## Films with (11-20) faces compared by minimum direct gap, electron affinity, surface energy and ionisation energy

We calculated the minimum direct gap, electron affinity, surface energy and ionisation energy of 11 films with (11-20) faces with PBEsol, using VASP, and collected the results in the table below.

| crystal | crystal structure | film | minimum direct gap (eV) | electron affinity (eV) | surface energy (J/m²) | ionisation energy (eV) |
|---|---|---|---|---|---|---|
| CsBrF6(11-20) | R-3 | 11.9 Å | 3.850 | 4.40 | 0.1 | 8.253 |
| SnPb4Te4Se(11-20) | R3m | 4.5 Å | 1.046 | 3.67 | 0.3 | 4.713 |
| Be3HgSe2S2(11-20) | R3m | 5.5 Å | 1.488 | 4.25 | 0.3 | 5.738 |
| CdPb3S4(11-20) | R-3m | 8.2 Å | 1.519 | 3.39 | 0.3 | 4.847 |
| GaInSb2(11-20) | P3m1 | 11.1 Å | 0.789 | 3.89 | 0.4 | 4.666 |
| MgCdS2(11-20) | R3m | 4.1 Å | 2.776 | 3.62 | 0.5 | 6.396 |
| ZnS(11-20) | wurtzite | 7.6 Å | 2.731 | 3.47 | 0.5 | 6.200 |
| CaZn2SbAs(11-20) | P3m1 | 6.4 Å | 0.637 | 3.55 | 0.6 | 4.137 |
| InBAsN(11-20) | R3m | 3.5 Å | 1.728 | 3.50 | 0.7 | 5.173 |
| SrAlGeH(11-20) | P3m1 | 8.5 Å | 0.853 | 3.49 | 1.0 | 4.012 |
| ScGaN2(11-20) | P3m1 | 5.0 Å | 1.626 | 2.93 | 1.6 | 4.473 |

For the minimum direct gap, the range runs from 0.637 eV for CaZn2SbAs(11-20) up to 3.850 eV for CsBrF6(11-20). Broadly speaking, the crystals whose minimum direct gap is larger are also the ones whose ionisation energy is higher. The trend does not hold for ScGaN2(11-20) and SnPb4Te4Se(11-20). The minimum direct gap is 1.626 eV for ScGaN2(11-20) and 1.046 eV for SnPb4Te4Se(11-20), while the ionisation energy is 4.473 eV for ScGaN2(11-20), which is lower than the 4.713 eV of SnPb4Te4Se(11-20).